Calculated volume per atom, band gap and density are given for 13 crystals of four elements. The calculations used r2SCAN+D3(BJ)-ATM and were run in the unnamed code.

```
crystal	structure	volume per atom (Å³)	band gap (eV)	density (g/cm³)
Nb3Mo3C2N4	P-3m1	10.6	0.0	8.414
Zr3Mo3C2N4	P-3m1	11.6	0.0	7.676
AlGa3P2N2	P3m1	15.4	0.0	4.394
Hg8Te2Se3S3	P3m1	29.2	0.0	7.783
GaInBiAs	R3m	29.8	0.0	6.523
GaInSbAs	R3m	28.3	0.2	5.591
Bi2Sb2Te3Se3	Cm	31.1	0.7	6.832
Ga4TeSeS2	P3m1	24.6	0.9	4.646
Ga4TeSe2S	Cm	25.5	1.3	4.863
ZnAlAsSe	R3m	22.5	2.1	4.539
Li3AlGa2S6	C2	19.4	2.3	2.712
Na3LiNb4O12	C2	13.3	4.2	3.985
SnH9C3Br	P2_1/m	12.3	4.9	2.348
```

The volume per atom ranges from 10.6 Å³ for Nb3Mo3C2N4 to 31.1 Å³ for Bi2Sb2Te3Se3. No clear dependence of the volume per atom on the density can be read from the table. The relation used is density = mean atomic mass / volume per atom. With u and Å³ as units, the conversion factor to g/cm³ is 1.6605.